### Band gap and effective electron mass across crystals of three elements

The table below covers 12 crystals of three elements. The band gap and effective electron mass in it were calculated with LDA, using FLEUR. One thing to keep in mind: the structures were relaxed beforehand with a different method, PBE. The mean atomic mass isn't something we calculated. It follows directly from the formula.

```
crystal          structure  band gap (eV)  mean atomic mass (u)  electron mass (mₑ)
YInN2                 C2/m          0.371                  57.9               0.077
ZnHg2Te3                C2          0.527                 141.6               0.224
Zn3HgS4               P3m1          0.574                  65.6               0.099
SrSnO3    cubic perovskite          0.795                  50.9               0.170
Ba2TeO                R-3m          0.951                 104.6               0.431
Hf2SnN4               Imma          1.284                  76.0               0.297
SrTiO3    cubic perovskite          1.727                  36.7               0.552
AlInO3                 R3m          1.923                  38.0               0.252
BaSr3S4              Pm-3m          2.169                  66.1               0.421
ScAl3N4              P-43m          3.148                  22.7               0.702
Al3InO6                 R3          3.398                  29.2               0.353
CsRbF2              P4/mmm          4.726                  64.1               0.444
```

Among these crystals, ScAl3N4 has the largest effective electron mass, 0.702 mₑ, while YInN2 has the smallest, 0.077 mₑ. So band gap and effective electron mass tend to rise together, and a larger band gap generally means a larger effective electron mass. If you compare Al3InO6 with SrTiO3, it goes against the trend. Al3InO6 has the larger band gap (3.398 eV against 1.727 eV), and still its effective electron mass (0.353 mₑ) is smaller than that of SrTiO3 (0.552 mₑ). We can write down one more exception with AlInO3 and Ba2TeO. The band gap is larger for AlInO3, 1.923 eV compared with 0.951 eV for Ba2TeO. For effective electron mass, though, the value of AlInO3, 0.252 mₑ, is smaller than the value of Ba2TeO, 0.431 mₑ.